For 14 crystals that contain phosphorus, we calculated the volume per atom and formation energy with PBEsol in Quantum ESPRESSO 7.5, and the results are collected below. The mean atomic mass depends only on the formula, so it is not an outcome of the calculations.

| crystal | volume per atom (Å³) | mean atomic mass (u) | formation energy (eV/atom) |
|---|---|---|---|
| In5Sb3P2 (R3m) | 30.688 | 100.1 | −0.0766 |
| Al3In5Sb6P2 (Pm) | 29.912 | 90.5 | −0.1112 |
| Hg2PBr (R3m) | 29.243 | 128.0 | −0.1379 |
| In4AsP3 (P-43m) | 26.017 | 78.4 | −0.1946 |
| AlSb3P4 (P-4m2) | 25.234 | 64.5 | 0.2070 |
| Ga6SbAs3P2 (Cm) | 22.639 | 68.9 | −0.2843 |
| ZnSnP2 (P-4m2) | 22.245 | 61.5 | −0.1832 |
| AlGaInP3 (Cm) | 21.790 | 50.7 | −0.3887 |
| AlSiP (P3m1) | 20.396 | 28.7 | −0.3362 |
| BaRu2P2 (I4/mmm) | 19.331 | 80.3 | −0.9802 |
| TaNbP2 (P-6) | 17.620 | 84.0 | −0.4666 |
| ScTaP2 (P6_3/mmc) | 16.594 | 72.0 | −1.1636 |
| ZrTaPC (P4/mmm) | 14.283 | 78.8 | −0.5557 |
| TaNb3P2N2 (Pm) | 13.213 | 68.7 | −1.0901 |

The volume per atom is largest for In5Sb3P2 and smallest for TaNb3P2N2, at 30.688 Å³ and 13.213 Å³ respectively. The volume per atom and the formation energy go roughly together in this table, in that a larger volume per atom usually comes with a higher formation energy.

One exception is Al3In5Sb6P2 against AlSb3P4: Al3In5Sb6P2 has the larger volume per atom (29.912 Å³ against 25.234 Å³), yet its formation energy is lower, at −0.1112 eV/atom compared with 0.2070 eV/atom. Of the crystals in the table, 4 contain tantalum. Their mean volume per atom is 15.428 Å³, while that of the others is 24.750 Å³.